# A table of films with (10-10) faces and their electron affinity, minimum direct gap and ionisation energy

Here are 10 films with (10-10) faces with their electron affinity, minimum direct gap and ionisation energy. None of these numbers were measured. They come from PW91 calculations run in GPAW. These calculations start from structures that were already relaxed with PBEsol.

```
crystal,crystal structure,film,electron affinity (eV),minimum direct gap (eV),ionisation energy (eV)
SiO2(10-10),P3_121,5.7 Å,5.150,3.53,8.68
LuF3(10-10),P-3m1,16.5 Å,1.955,6.62,8.52
BeO(10-10),wurtzite,11.7 Å,1.414,5.77,7.10
Ga5InN6(10-10),P31m,14.6 Å,4.495,1.57,6.06
ZnO(10-10),wurtzite,8.4 Å,4.865,1.08,5.94
Al5GaN6(10-10),P31m,14.1 Å,2.898,3.01,5.90
AlIn5N6(10-10),P31m,15.6 Å,4.809,0.58,5.38
Al2Ga3InSb6(10-10),P31m,6.6 Å,4.301,0.94,4.85
InSb(10-10),wurtzite,4.0 Å,3.490,1.51,4.70
GaSb(10-10),wurtzite,14.9 Å,4.034,0.58,4.46
```

Compare SiO2(10-10) and LuF3(10-10). Their ionisation energy barely differs: 8.68 eV against 8.52 eV. Their minimum direct gap does: 3.53 eV against 6.62 eV. Crystals with a higher ionisation energy mostly have a larger minimum direct gap as well. The rule is not strict, though. Not every crystal fits. AlIn5N6(10-10) has a higher ionisation energy than InSb(10-10), 5.38 eV against 4.70 eV. Yet its minimum direct gap is smaller, 0.58 eV against 1.51 eV.